All 14 films that contain germanium in the table were run with PBE in the unnamed plane-wave code, and the columns give work function and surface energy.

\begin{tabular}{lrrrr}
\hline
crystal & crystal structure & film & work function (eV) & surface energy (J/m²) \\
\hline
TiCo6Ge6(10-11) & P6/mmm & 7.6 Å & 4.830 & 1.5 \\
NiPd2IrGe2(010) & P2\_1/m & 7.5 Å & 4.779 & 1.4 \\
ZrCo6Ge6(10-11) & P6/mmm & 11.5 Å & 4.766 & 1.5 \\
Fe3Ge(111) & Cu3Au type & 10.5 Å & 4.595 & 1.5 \\
Si5GeC2(010) & Cm & 10.6 Å & 4.556 & 0.9 \\
Si3Ge4Sn2C(010) & Cm & 7.8 Å & 4.524 & 0.6 \\
Ge3C(11-20) & P-6m2 & 5.5 Å & 4.481 & 0.2 \\
Si2Ge3Sn2C(010) & Cm & 5.8 Å & 4.400 & 0.4 \\
Si2GeSn(110) & P4/mmm & 13.6 Å & 4.387 & 0.4 \\
Ta2NbSi2Ge4(001) & C222 & 20.0 Å & 4.359 & 1.7 \\
NiPdGe2(100) & Pmn2\_1 & 5.4 Å & 4.354 & 1.1 \\
WMoSi3Ge(010) & Amm2 & 6.9 Å & 4.297 & 2.0 \\
ZrGeTe(100) & P4/nmm & 7.7 Å & 4.264 & 1.1 \\
Li2AgGe(0001) & R-3m & 14.4 Å & 2.781 & 0.5 \\
\hline
\end{tabular}

There's no obvious connection between surface energy and work function in these numbers.